Results for crystals of space group P4_2/mmc: lattice parameter c, elastic constant C44 and transverse speed of sound

Calculated with PBEsol in VASP, the lattice parameter c, elastic constant C44 and transverse speed of sound of 7 crystals of space group P4_2/mmc are collected in the table below.

```
crystal   c (Å)  C44 (GPa)  transverse speed of sound (km/s)
AgO      5.4769       5.12                               1.2
PdS      6.0889      12.71                               1.8
PtS      6.0678      28.35                               1.8
CuO      5.1011       9.56                               1.9
TaW3     5.0804      76.21                               2.5
ReW3     5.0288     107.02                               2.7
NiO      4.9600      42.63                               3.0
```

Crystals with a higher elastic constant C44 mostly have a higher transverse speed of sound as well. Against the tendency, PtS has a higher elastic constant C44 than CuO (28.35 GPa against 9.56 GPa) and still a transverse speed of sound that is lower, 1.8 km/s against 1.9 km/s. Averaged over the 3 crystals that contain oxygen, the elastic constant C44 is 19.10 GPa. For the rest it is 56.07 GPa.